### Table of transverse speed of sound and elastic constant C44 for crystals that contain oxygen

Listed below are the transverse speed of sound and elastic constant C44 of 10 crystals that contain oxygen. All values were obtained from PBEsol calculations in GPAW.

| crystal | structure | transverse speed of sound (km/s) | C44 (GPa) |
|---|---|---|---|
| CsAlO2 | Fd-3m | 3.117 | 76 |
| MoO3 | P4/nmm | 4.124 | 43 |
| Lu2Si2O7 | Fd-3m | 4.277 | 137 |
| GeO2 | P4_2/mnm | 4.681 | 145 |
| BaSrTiO4 | I4mm | 3.435 | 50 |
| Sr3PbO | Pm-3m | 2.493 | 40 |
| RbKSn2O3 | R-3m | 2.243 | 15 |
| MgHfZnSnO6 | R3 | 3.450 | 84 |
| AlInO3 | R3c | 4.066 | 95 |
| BaGeO3 | cubic perovskite | 4.131 | 150 |

Among the listed crystals, the elastic constant C44 is highest for BaGeO3 (150 GPa) and lowest for RbKSn2O3 (15 GPa). For most pairs of crystals in the table, the one with the higher transverse speed of sound also has the higher elastic constant C44. Compared with CsAlO2, MoO3 has a higher transverse speed of sound (4.124 km/s against 3.117 km/s) and nevertheless a lower elastic constant C44 (43 GPa against 76 GPa).